## Calculated maximum zone-centre phonon frequency without LO shift, elastic constant C33 and density, crystals that contain oxygen

Below: maximum zone-centre phonon frequency without LO shift, elastic constant C33 and density for 14 crystals that contain oxygen, as calculated with PET-OMat-S in UPET.

| crystal | structure | max. phonon at Γ, no LO shift (cm⁻¹) | C33 (GPa) | density (g/cm³) |
|---|---|---|---|---|
| Li2NbVO6 | R3 | 861.33 | 188.41 | 4.040 |
| Sr3Tc2O8 | R-3m | 811.91 | 183.61 | 4.811 |
| TiSiO4 | I-4m2 | 774.01 | 287.34 | 3.743 |
| Li7VO6 | R3 | 683.99 | 162.24 | 2.622 |
| LaFe2BiO6 | R3 | 644.38 | 155.76 | 7.264 |
| Sr2VIrO6 | I4/m | 636.42 | 258.91 | 7.024 |
| TiFe2PbO6 | R3 | 635.42 | 210.99 | 6.433 |
| HfPdO3 | R-3 | 626.66 | 167.65 | 8.620 |
| MgCdGePbO6 | R3 | 598.73 | 200.13 | 7.044 |
| MgO | P4_2/mnm | 596.03 | 201.20 | 2.619 |
| Co2Ni3O5 | R-3m | 535.74 | 281.42 | 6.463 |
| Zn5CoO6 | P3m1 | 530.99 | 197.88 | 5.380 |
| Ba3NiP2O | P4/mmm | 463.89 | 132.83 | 4.327 |
| CaCdO2 | P-4m2 | 429.73 | 83.57 | 4.379 |

Of the crystals in the table, TiSiO4 had the highest elastic constant C33 (287.34 GPa) and CaCdO2 the lowest elastic constant C33 (83.57 GPa). The maximum zone-centre phonon frequency without LO shift and the elastic constant C33 did not follow each other in any clear way here.